The following table gives calculated shear modulus, Fermi velocity and elastic constant C11 for 14 crystals that contain aluminium. The calculations used LDA and were carried out in SIESTA.

| crystal | structure | shear modulus (GPa) | mean Fermi velocity (×10⁵ m/s) | C11 (GPa) |
|---|---|---|---|---|
| Al2NiRu | P4/mmm | 117.01 | 5.39 | 331.94 |
| TaAl3 | I4/mmm | 116.48 | 3.25 | 275.91 |
| VAl3 | I4/mmm | 111.09 | 2.16 | 245.40 |
| AlIr | CsCl type | 104.28 | 4.74 | 348.70 |
| TiAlCu2 | Heusler | 68.19 | 5.03 | 200.41 |
| Al2Co | antifluorite | 55.38 | 5.84 | 216.46 |
| AlCu3 | Fm-3m | 55.19 | 12.17 | 203.46 |
| LiAlCu2 | Heusler | 53.39 | 11.30 | 144.23 |
| ScAlAs2 | P4/mmm | 48.34 | 6.04 | 166.30 |
| LiAlAu2 | Heusler | 45.08 | 13.28 | 157.17 |
| Al2Au | antifluorite | 44.82 | 11.04 | 167.88 |
| Al2Ir | antifluorite | 43.83 | 8.63 | 208.60 |
| LiAlAg2 | Heusler | 43.52 | 12.43 | 130.24 |
| Al2AuPd | Heusler | 42.74 | 12.80 | 189.48 |

The highest Fermi velocity in the table belongs to LiAlAu2, and the lowest Fermi velocity belongs to VAl3. The table shows an inverse tendency between shear modulus and Fermi velocity. A higher shear modulus mostly comes with a lower Fermi velocity. AlCu3 and Al2Ir go against this tendency. The shear modulus of AlCu3 (55.19 GPa) is higher than that of Al2Ir (43.83 GPa), yet its Fermi velocity (12.17 ×10⁵ m/s) is higher than the Fermi velocity of Al2Ir (8.63 ×10⁵ m/s).